Using r2SCAN+rVV10 in the unnamed plane-wave code, we calculated the change in volume per atom and distance to the site's neighbours of 11 point defects in crystals that contain sulfur, and the results are collected in the table below.

| crystal | crystal structure | defect | change in volume (%) | mean distance to neighbours (Å) |
|---|---|---|---|---|
| Pb6Te2Se3S | P3m1 | Sb-doped, cell of 36 atoms | -0.5 | 2.94 |
| TaPbS2 | P6_3/mmc | 12.5% Ga | -1.2 | 2.85 |
| PtS2 | CdI2 type | 8.33% Sb | -2.5 | 2.61 |
| Mo4Te5S3 | Cm | 8.33% As | -0.5 | 2.55 |
| SnS2 | CdI2 type | 16.7% Li | -4.0 | 2.53 |
| AgGaS2 | I-42d | Cd-doped, cell of 32 atoms | 1.5 | 2.50 |
| ZrPtTeS3 | P3m1 | 16.7% As | 0.4 | 2.47 |
| PtS | P4_2/m | Ag-doped, cell of 32 atoms | 1.3 | 2.47 |
| CrCuS2 | R3m | Ni-doped, cell of 28 atoms | -0.6 | 2.46 |
| CuInS2 | I-42d | Ru-doped, cell of 40 atoms | 0.8 | 2.38 |
| ZnAg2SnS4 | I-42m | Ge-doped, cell of 32 atoms | -1.7 | 2.25 |

As far as this table goes, the distance to the site's neighbours and the change in volume per atom seem to be unrelated. A similar distance to the site's neighbours need not mean a similar change in volume per atom. Mo4Te5S3 with 8.33% As and SnS2 with 16.7% Li are all but level on distance to the site's neighbours, at 2.55 Å and 2.53 Å, but their change in volume per atom comes to -0.5 % and -4.0 % respectively.